Listed below are the maximum gap near the Fermi level and change in volume per atom of 19 point defects in crystals that contain hafnium. The values were calculated with VASP at the PBE level.

```
crystal     crystal structure                                                                 defect  max. gap near the Fermi level (eV)  change in volume (%)
ZrHfO4                  P-4m2                                                                  25% F                                3.47                 9.707
HfSiO4                   Cmmm                                                               6.25% Cl                                2.05                 5.260
Hf3Ge3N8                   R3                                              S-doped, cell of 28 atoms                                1.33                 4.953
Li2HfWO6                   R3                                             Pt-doped, cell of 40 atoms                                0.57                 2.178
Hf3Si3N8                   R3                                              O-doped, cell of 28 atoms                                2.37                 1.991
HfSnO4                 Pmn2_1                                             Pb-doped, cell of 24 atoms                                1.42                 1.908
HfTi3O8                 P-4m2                                                               16.7% Nb                                2.22                 1.631
HfSiC2                    R3m  Sb-doped, +2.25% biaxial strain in the (0001) plane, cell of 28 atoms                                1.07                 1.594
Zr3Hf2O10              I4/mmm                                                                   5% N                                2.89                 0.986
HfO2                   Pca2_1                                                                 25% Zr                                4.07                 0.790
Zr3Hf3N4O6                 Cm                                                                12.5% C                                1.99                 0.621
Hf3GeO8                 P-43m                                                               16.7% Zr                                3.99                 0.398
ZrHf2TiO8                 I-4                                             Cu-doped, cell of 48 atoms                                2.55                 0.115
ZrHf3O8                  Pmm2                                             Ta-doped, cell of 24 atoms                                3.88                -0.145
Zr2HfSiO8                Cmmm                                             Nb-doped, cell of 48 atoms                                1.57                -0.290
Zr3HfO8                 P-4m2                                                               16.7% Ta                                3.72                -0.468
HfC                    P6_3mc                                              N-doped, cell of 32 atoms                                0.77                -0.914
HfPtSi           half-Heusler                                                               12.5% Co                                1.16                -1.718
Ba2HfS4                I4/mmm                                                                 25% La                                1.22                -2.767
```

The changes in volume per atom are not ordered in any evident manner by the maximum gaps near the Fermi level. A mean maximum gap near the Fermi level of 2.65 eV is found for the 13 crystals that contain oxygen, and of 1.32 eV for the others. Among the crystals listed, HfO2 with 25% Zr exhibits the largest maximum gap near the Fermi level, at 4.07 eV, while Pt-doped Li2HfWO6 exhibits the smallest, at 0.57 eV.